The table below lists the density, volume per atom and density of states near the Fermi level of 9 crystals that contain ruthenium, all calculated with LDA in GPAW 26.7.0.

```
crystal,structure,density (g/cm³),volume per atom (Å³),DOS within 0.2 eV of the Fermi level (states/eV per atom)
Ti2CuRu,P4/mmm,7.94,13.62,0.93
Ru2AsS,Pmm2,8.79,14.60,0.51
TiTaAlRu,P4mm,9.72,15.24,1.09
AlAgRhRu,F-43m,10.11,13.92,1.13
NbRu,P4/mmm,10.66,15.11,1.14
Cu2RuMo,P4/mmm,10.68,12.60,0.69
CoNiRu2,P-6m2,11.41,11.63,1.13
RuW,P4/mmm,16.63,14.23,0.94
TaCoIrRu,Pmmm,16.67,13.28,0.85
```

Knowing the volume per atom of a crystal here tells us little about its density of states near the Fermi level. Looking down the density of states near the Fermi level column, the largest value belongs to NbRu (1.14 states/eV per atom) and the smallest to Ru2AsS (0.51 states/eV per atom).